Bulk modulus and density of states near the Fermi level for a set of crystals that contain carbon

Using SIESTA with PBE, I obtained bulk modulus and density of states near the Fermi level for 16 crystals that contain carbon. These are listed in the table.

| crystal | bulk modulus (GPa) | DOS within 0.2 eV of the Fermi level (states/eV per atom) |
|---|---|---|
| Li6SeC (P-6m2) | 35 | 0.10 |
| HfTiC2 (P4/mmm) | 241 | 0.15 |
| TiC (rock salt) | 252 | 0.15 |
| ZrC (rock salt) | 223 | 0.15 |
| Si3C (P3m1) | 107 | 0.21 |
| HfNbC2 (P4/mmm) | 270 | 0.30 |
| TaC (rock salt) | 330 | 0.32 |
| Hf2TiCN2 (P-3m1) | 253 | 0.35 |
| NbC (rock salt) | 304 | 0.37 |
| WMoCO (P3m1) | 245 | 0.40 |
| TaC (P6_3/mmc) | 258 | 0.44 |
| Sc2CN (P4/mmm) | 170 | 0.44 |
| VC (rock salt) | 300 | 0.57 |
| TaC (P-62m) | 264 | 0.65 |
| Ta3P2C (R32) | 223 | 0.68 |
| La3InC (Pm-3m) | 56 | 0.73 |

Within this set, the bulk modulus does not follow the density of states near the Fermi level in any recognizable manner. The largest value of bulk modulus in this set, 330 GPa, is that of TaC (rock salt). The smallest, 35 GPa, is that of Li6SeC.